Below are density of states near the Fermi level and Fermi velocity of 9 elemental crystals, calculated with PW91 using FLEUR MaX-R8.1. Before these calculations, all structures had been relaxed with PBE.

| crystal | structure | DOS within 0.2 eV of the Fermi level (states/eV per atom) | mean Fermi velocity (×10⁵ m/s) |
|---|---|---|---|
| In | I4/mmm | 0.464 | 14.245 |
| Ag | P6_3/mmc | 0.278 | 13.651 |
| Ni | fcc | 1.690 | 2.815 |
| Pd | P6_3/mmc | 2.267 | 2.247 |
| Pd | fcc | 2.251 | 2.743 |
| Co | fcc | 1.183 | 3.705 |
| Bi | Pm-3m | 0.565 | 16.406 |
| Ni | hcp | 2.067 | 1.934 |
| Sb | Pm-3m | 0.504 | 15.553 |

Of all entries, Bi has the highest Fermi velocity (16.406 ×10⁵ m/s) and Ni (hcp) the lowest (1.934 ×10⁵ m/s). Crystals with a higher density of states near the Fermi level mostly have a lower Fermi velocity. Compare Bi with Ag. Bi has the higher density of states near the Fermi level, 0.565 states/eV per atom against 0.278 states/eV per atom, and still its Fermi velocity of 16.406 ×10⁵ m/s is higher than the 13.651 ×10⁵ m/s of Ag.